**Young's modulus, mean nearest-neighbour distance and bulk modulus of crystals that contain lead**

For 14 crystals that contain lead, the Young's modulus, mean nearest-neighbour distance and bulk modulus are given in the following table. The values were obtained from calculations with MACE-MPA-0 in MACE 0.3.16. Some of the crystals considered here exist only on paper, and calculations of this kind cannot show whether all of them can be made.

```
crystal           structure  Young's modulus (GPa)  mean nearest-neighbour distance (Å)  bulk modulus (GPa)
Ge3PbO8                Cmmm                    242                                 1.94               172.2
NbCoPb         half-Heusler                    182                                 2.64               171.7
HfRuPb2O6             Fm-3m                    167                                 2.19               165.0
Ba2CaPbO             P4/mmm                     58                                 2.86                39.2
SnPb2TeS2              C2/c                     49                                 2.97                40.4
Sr2SnPbO6            P4/mmm                    179                                 2.24               127.0
SrY4PbO8               Amm2                     99                                 2.30               103.0
Ba10Al10InPb           Pmm2                     44                                 3.19                29.3
SnPb4Se5             I4/mmm                     55                                 3.07                44.1
Si2GeSnPbC3              Pm                    110                                 2.04               102.2
TaNbAl2Pb4O12        I4/mmm                    237                                 2.12               167.7
FeSiPb                 Ima2                     88                                 2.61                88.7
SiGePb                 P3m1                     44                                 2.54                49.3
Ca2TiPbO6            P4/mmm                    174                                 2.15               146.3
```

The mean nearest-neighbour distance ranges from 1.94 Å for Ge3PbO8 to 3.19 Å for Ba10Al10InPb. As a rule, crystals with a higher bulk modulus are seen to have a smaller mean nearest-neighbour distance, although there are exceptions. Not all crystals follow the trend, as NbCoPb and Si2GeSnPbC3 show. The bulk modulus is higher for NbCoPb (171.7 GPa versus 102.2 GPa), but the mean nearest-neighbour distance of NbCoPb, 2.64 Å, is larger than that of Si2GeSnPbC3, 2.04 Å.